This table contains calculated elastic constant C33, band gap, lattice parameter a and elastic constant C11 for 9 crystals of space group P3m1 that contain selenium. Method: PBEsol. Program: VASP.

| crystal | C33 (GPa) | band gap (eV) | a (Å) | C11 (GPa) |
|---|---|---|---|---|
| MgCd5Te4Se2 | 70.64 | 0.422 | 4.489 | 62 |
| Cd2HgSe3 | 80.35 | 0.000 | 4.323 | 77 |
| Hg4Se3S | 85.03 | 0.000 | 4.299 | 72 |
| Cd4TeSeS2 | 83.39 | 0.000 | 4.280 | 72 |
| Cd4Se3S | 85.35 | 0.572 | 4.262 | 75 |
| Zn4Te3Se | 105.73 | 0.609 | 4.211 | 87 |
| MgZn3Te2Se2 | 100.45 | 0.395 | 4.177 | 78 |
| ZnHg3Se2S2 | 103.00 | 0.000 | 4.139 | 73 |
| Zn4Se3S | 130.20 | 1.334 | 3.932 | 109 |

The elastic constant C11 is highest for Zn4Se3S (109 GPa) and lowest for MgCd5Te4Se2 (62 GPa). A higher elastic constant C33 mostly goes with a higher elastic constant C11 in this set. An exception is Hg4Se3S: its elastic constant C33 is higher than that of Cd2HgSe3 (85.03 GPa against 80.35 GPa), but its elastic constant C11 is lower (72 GPa against 77 GPa). Splitting the table into the 4 crystals that contain zinc and the rest gives a mean elastic constant C11 of 87 GPa for the first group and 72 GPa for the second. Replacing one element by the next member of its group lowers the elastic constant C11 at every step: Zn4Se3S 109 GPa, Cd4Se3S 75 GPa, Hg4Se3S 72 GPa.

These results do not indicate whether every crystal listed can be made. Some of them exist only on paper.